Using PBEsol in the unnamed code, we calculated the net spin moment per atom and density of 8 crystals that contain platinum, and the results are collected in the table below.

| crystal | structure | net moment per atom (μB) | density (g/cm³) |
|---|---|---|---|
| CoCuPt2 | Pmmm | 0.65 | 16.2 |
| Al2Co3Pt3 | Fmmm | 0.60 | 13.1 |
| FeCo4Pt3 | I4/mmm | 1.36 | 14.6 |
| PrGa3Pt | I-4m2 | 0.43 | 9.8 |
| Co2NiPt5 | I4/mmm | 0.79 | 17.7 |
| Co3Pt | Cmmm | 1.35 | 13.1 |
| Co3PtSi4 | Amm2 | 0.16 | 8.6 |
| CoNi2Pd4Pt | R3m | 0.55 | 12.5 |

- A higher density tends to go with a larger net spin moment per atom in this table.
- The trend is not without exceptions. The density of CoCuPt2 is higher than that of Co3Pt, 16.2 g/cm³ compared with 13.1 g/cm³, but the net spin moment per atom of CoCuPt2 is smaller: 0.65 μB against 1.35 μB.
- FeCo4Pt3 has the largest net spin moment per atom in the table, 1.36 μB, and Co3PtSi4 the smallest net spin moment per atom, 0.16 μB.